The elastic constant C44, Fermi velocity and volume per atom of 8 crystals of the Cu3Au type that contain gallium appear in the table that follows. They come from calculations with PBEsol, carried out in GPAW. The mean atomic mass is not a result of the calculations. It follows directly from the chemical formula.

```
crystal  C44 (GPa)  mean atomic mass (u)  mean Fermi velocity (×10⁵ m/s)  volume per atom (Å³)
GaIr3        149.0                161.60                            3.03                  14.1
GaFe3        134.8                 59.31                            2.61                  11.8
GaNi3        129.2                 61.45                            2.36                  11.1
LuGa3         46.4                 96.03                            7.91                  17.8
YGa3          45.7                 74.52                            7.60                  18.6
LaGa3         41.3                 87.02                            5.84                  21.2
LiGa3         20.9                 54.03                           12.35                  16.2
MgGa3         16.3                 58.37                           12.32                  17.9
```

Crystals with a higher Fermi velocity tend, on the whole, to have a lower elastic constant C44. This does not hold for every pair. Although the Fermi velocity of GaIr3 (3.03 ×10⁵ m/s) is higher than that of GaNi3 (2.36 ×10⁵ m/s), the elastic constant C44 of GaIr3 is higher: 149.0 GPa against 129.2 GPa. Of all the crystals listed, GaIr3 has the highest elastic constant C44 (149.0 GPa) and MgGa3 the lowest (16.3 GPa).